# Crystals that contain nickel: densities of states near the Fermi level

For 6 crystals that contain nickel, the densities of states near the Fermi level were calculated with r2SCAN, using VASP 6.6.1. The results are gathered in the table below. The crystal structures were relaxed beforehand with PBE+D3(BJ), a different method from the one used for these values. The mean atomic mass follows from the formula alone, so it is not among the calculated results.

```
crystal   structure  DOS within 0.2 eV of the Fermi level (states/eV per atom)  mean atomic mass (u)
VNiS4         P-6m2                                                       0.50                  39.6
NiS          P4/nmm                                                       0.99                  45.4
NiRuCl6          C2                                                       0.28                  46.6
NiIrCl6          C2                                                       0.58                  58.0
NiTe           R-3m                                                       0.63                  93.1
In2NiBi2       I4mm                                                       0.53                 141.3
```

Among the crystals in the table, NiS has the highest density of states near the Fermi level (0.99 states/eV per atom), and NiRuCl6 has the lowest density of states near the Fermi level (0.28 states/eV per atom). If we compare the density of states near the Fermi level with the mean atomic mass, no clear pattern appears in this set of crystals.